Here we have 10 elemental crystals. For each one, the volume per atom and density were calculated with RPBE in the unnamed code.

| crystal | structure | volume per atom (Å³) | density (g/cm³) |
|---|---|---|---|
| P | R-3m | 16.8 | 3.07 |
| Sc | bcc | 25.9 | 2.88 |
| In | fcc | 28.8 | 6.62 |
| Al | diamond | 28.3 | 1.58 |
| Al | Pm-3m | 20.6 | 2.18 |
| Fe | P6/mmm | 12.5 | 7.39 |
| K | P6/mmm | 81.3 | 0.80 |
| Fe | Pm-3m | 12.0 | 7.74 |
| Pt | fcc | 15.9 | 20.35 |
| Ru | bcc | 14.5 | 11.59 |

The volume per atom and the density tend to go opposite ways. A larger volume per atom usually comes with a lower density. There can be exceptions. In and Al (Pm-3m) break the pattern. The volume per atom of In is larger: 28.8 Å³ against 20.6 Å³. But its density is higher: 6.62 g/cm³ against 2.18 g/cm³. Density is mean atomic mass over volume per atom. In has the larger volume per atom. But its mean atomic mass is 114.8 u, against 27.0 u for Al (Pm-3m). That difference is big enough to make In denser than Al (Pm-3m).